The table lists 10 crystals that contain niobium with their density, formation energy, volume per atom and density of states near the Fermi level. All values were calculated with r2SCAN in VASP.

```
crystal          density (g/cm³)  formation energy (eV/atom)  volume per atom (Å³)  DOS within 0.2 eV of the Fermi level (states/eV per atom)
NbAl2Ru (I-4m2)             6.77                     −0.4095                  15.2                                                       0.48
Nb4P2O (P-6m2)              6.78                     −0.9801                  15.7                                                       0.44
Nb3Pt4 (I4/mmm)            15.14                     −0.6668                  16.6                                                       0.58
NbWPC (Pmma)               10.09                     −0.1902                  13.2                                                       0.47
NbW3C2N2 (Pmm2)            13.75                     −0.4872                  10.5                                                       0.22
NbAlC (P4/nmm)              5.58                     −0.3215                  13.1                                                       0.45
TiNbAl4 (Amm2)              4.35                     −0.4471                  15.8                                                       0.38
Nb3WMo3 (R3m)              10.40                      0.3161                  17.1                                                       0.76
ZrNb2CN2 (Immm)             7.67                     −1.2693                  11.4                                                       0.33
NbMoN2 (Pmma)               8.65                     −0.8676                  10.4                                                       0.44
```

Of all the crystals here, Nb3WMo3 has the highest density of states near the Fermi level: 0.76 states/eV per atom. At the other end sits NbW3C2N2, with 0.22 states/eV per atom. Here density of states near the Fermi level and volume per atom mostly rise together. A higher density of states near the Fermi level usually comes with a larger volume per atom. Compare NbWPC and TiNbAl4. NbWPC has the higher density of states near the Fermi level, 0.47 states/eV per atom against 0.38 states/eV per atom. But its volume per atom, 13.2 Å³, is smaller than the 15.8 Å³ of TiNbAl4. For the 3 crystals that contain nitrogen, the density of states near the Fermi level averages 0.33 states/eV per atom. For all the others it averages 0.51 states/eV per atom.